**Computed values of ionisation energy, minimum direct gap and electron affinity for films that contain palladium**

For 6 films that contain palladium, the ionisation energy, minimum direct gap and electron affinity were calculated with r2SCAN in VASP, and the results are collected in the following table. Prior to these calculations, the structures had been relaxed with PBEsol.

\begin{tabular}{lrrrrr}
\hline
crystal & crystal structure & film & ionisation energy (eV) & minimum direct gap (eV) & electron affinity (eV) \\
\hline
PdPtSe4(010) & P2\_1/c & 11.8 Å & 4.7 & 0.52 & 4.5 \\
K2PdO2(010) & Immm & 5.3 Å & 1.5 & 0.42 & 1.2 \\
Rb4PdPtC4(010) & C2/m & 5.3 Å & 1.2 & 0.87 & 0.4 \\
Li2PdO2(010) & Immm & 7.6 Å & 4.2 & 1.73 & 2.8 \\
PdSeS(100) & Pca2\_1 & 5.8 Å & 5.5 & 1.00 & 4.7 \\
PdPtTe4(001) & P2\_1/c & 6.6 Å & 4.9 & 0.47 & 4.7 \\
\hline
\end{tabular}

Crystals with a larger electron affinity tend to have a higher ionisation energy as well.